### Results for crystals that contain yttrium: Debye temperature and bulk modulus

The table below lists the Debye temperature and bulk modulus of 14 crystals that contain yttrium, calculated with SevenNet-l3i5+D3(BJ) in SevenNet 0.13.0.

| crystal | elastic Debye temperature (K) | bulk modulus (GPa) |
|---|---|---|
| YSc4N5 (C2/m) | 772 | 192.8 |
| YAl2InO6 (Imm2) | 628 | 190.7 |
| YScO3 (Pnma) | 568 | 165.1 |
| Y2HfTiO7 (Imma) | 553 | 186.1 |
| Y6TaNbO14 (C2/m) | 532 | 166.2 |
| YSc2AlO6 (P-6m2) | 523 | 165.4 |
| GdYSc2O6 (Pmn2_1) | 520 | 164.6 |
| Y3AlO6 (R3) | 511 | 145.5 |
| LaYScAlO6 (R3) | 507 | 148.5 |
| YGaO3 (R32) | 481 | 162.8 |
| YGaIn4N6 (P3) | 368 | 133.9 |
| LaLu2YO6 (Pm) | 335 | 137.7 |
| La3YO6 (Pm) | 273 | 115.5 |
| YPtSb (half-Heusler) | 240 | 107.7 |

- The bulk modulus ranges from 107.7 GPa for YPtSb to 192.8 GPa for YSc4N5.
- On the whole, the bulk modulus is higher where the Debye temperature is higher.
- Compare YScO3 with Y6TaNbO14: YScO3 has the higher Debye temperature (568 K against 532 K) but the lower bulk modulus (165.1 GPa against 166.2 GPa).
- Y3AlO6 likewise does not follow the trend when set against YGaO3. Its Debye temperature is higher (511 K versus 481 K), whereas its bulk modulus is lower (145.5 GPa versus 162.8 GPa).
- Of the crystals in the table, 3 contain lanthanum. Their mean bulk modulus is 133.9 GPa, whereas that of the rest is 161.9 GPa.